## Crystals of space group P-42_1m: lattice parameter a, Poisson's ratio, minimum optical phonon frequency and elastic constant C44 from calculation

The table below lists the lattice parameter a, Poisson's ratio, minimum optical phonon frequency and elastic constant C44 of 8 crystals of space group P-42_1m, all calculated with PET-OMat-S in UPET.

```
crystal  a (Å)  Poisson's ratio  min. optical phonon at Γ (cm⁻¹)  C44 (GPa)
NaGe5     5.68           0.2504                               32       21.8
HfVO4     4.71           0.2945                               99      104.3
TiTaO4    4.76           0.3084                              112       93.1
RuWO4     4.85           0.3103                              162       91.0
TaVO4     4.73           0.3174                              124       70.3
NbVO4     4.75           0.3224                               86       59.4
HfTaO4    4.87           0.3304                               88       84.9
Ag3Se2    7.06           0.4078                               36        8.7
```

There is a general tendency for the minimum optical phonon frequency to be higher where the elastic constant C44 is higher. An exception is HfVO4: its elastic constant C44 (104.3 GPa) is higher than that of RuWO4 (91.0 GPa), yet its minimum optical phonon frequency, 99 cm⁻¹, is lower than that of RuWO4 (162 cm⁻¹). Among these crystals, RuWO4 has the highest minimum optical phonon frequency, 162 cm⁻¹, and NaGe5 the lowest minimum optical phonon frequency, 32 cm⁻¹.